### Table of density, volume per atom and density of states near the Fermi level for crystals that contain silicon

Calculations with PBE in VASP gave the density, volume per atom and density of states near the Fermi level of the 14 crystals that contain silicon shown below.

| crystal | density (g/cm³) | volume per atom (Å³) | DOS within 0.2 eV of the Fermi level (states/eV per atom) |
|---|---|---|---|
| Ga3Ir4Si (Im-3m) | 14.8 | 14.12 | 0.72 |
| TiPtSiGe (Pmn2_1) | 8.8 | 16.29 | 0.41 |
| TiVSiGe (Pmm2) | 5.6 | 14.79 | 0.66 |
| NbSi4SnC4 (Imm2) | 4.6 | 13.39 | 0.34 |
| CoPtSiGe (Pmm2) | 10.6 | 13.94 | 0.58 |
| SiPb3 (P6_3mc) | 7.3 | 37.10 | 0.34 |
| FeSi2 (P4/mmm) | 5.0 | 12.52 | 0.38 |
| FePtSi4 (R-3m) | 6.9 | 14.48 | 0.41 |
| Hf3WSi4 (Pmm2) | 10.0 | 17.18 | 0.52 |
| SiSn2 (Imma) | 4.8 | 30.55 | 0.11 |
| Zr3NbSi4 (Pmmm) | 5.7 | 17.59 | 0.52 |
| MgZnSi (P-6m2) | 3.7 | 17.83 | 0.26 |
| Ta6Si2B (P-62m) | 13.7 | 15.58 | 1.00 |
| VSiC2 (P3m1) | 3.9 | 11.04 | 0.44 |

Ga3Ir4Si shows the highest density of the set, 14.8 g/cm³, and MgZnSi the lowest, 3.7 g/cm³. A higher density of states near the Fermi level generally goes with a higher density. VSiC2 and SiPb3 depart from this. VSiC2 has the higher density of states near the Fermi level (0.44 states/eV per atom against 0.34 states/eV per atom), yet its density is lower (3.9 g/cm³ against 7.3 g/cm³).